### The band gap and ionisation energy of films with (0001) faces from calculation

Calculated values of band gap and ionisation energy for 15 films with (0001) faces are collected in the table. All calculations used HSE06@PBE and were run in GPAW. All structures were first relaxed with PBEsol and then used for these calculations.

```
crystal         crystal structure                               film  band gap (eV)  ionisation energy (eV)
Rb3Sb(0001)              P6_3/mmc                             16.7 Å          0.723                     2.5
CaMg2Bi2(0001)              P-3m1                             15.2 Å          1.240                     4.0
Si3Br(0001)                     –  10 Å, H-capped, Br at the surface          1.321                     5.5
Si(0001)                 P6_3/mmc                    6.3 Å, H-capped          1.852                     5.1
Ga2Se3(0001)               P6_122                              9.6 Å          2.098                     6.3
Se2C5O8(0001)                   –             8 Å, Se at the surface          2.644                     5.7
In2O3(0001)                  R-3c                              7.3 Å          3.007                     7.9
SnO2(0001)                 P3_121                              8.3 Å          3.403                     8.8
Y2O3(0001)                   R-3c                              5.0 Å          3.475                     4.5
MgSnO3(0001)                  R-3                             14.1 Å          4.590                     7.4
Y3GaO6(0001)                    –            10 Å, Ga at the surface          5.523                     7.6
SiO2(0001)                 P3_221                              9.1 Å          5.641                     9.8
LiNbO3(0001)                  R-3                              9.5 Å          5.998                     7.9
Al2O3(0001)                  R-3c                             17.4 Å          6.594                     7.9
CO2(0001)                  P3_221                              4.6 Å          7.666                    10.7
```

Among these crystals, the band gap is largest for CO2(0001) (7.666 eV) and smallest for Rb3Sb(0001) (0.723 eV). Ordered by ionisation energy, the crystals fall roughly into the same order of band gap.

Ga2Se3(0001) is an exception: its ionisation energy is higher than that of Y2O3(0001) (6.3 eV against 4.5 eV), yet its band gap is smaller (2.098 eV against 3.475 eV). Averaged over the 10 crystals that contain oxygen, the band gap is 4.854 eV, against 1.447 eV for the rest.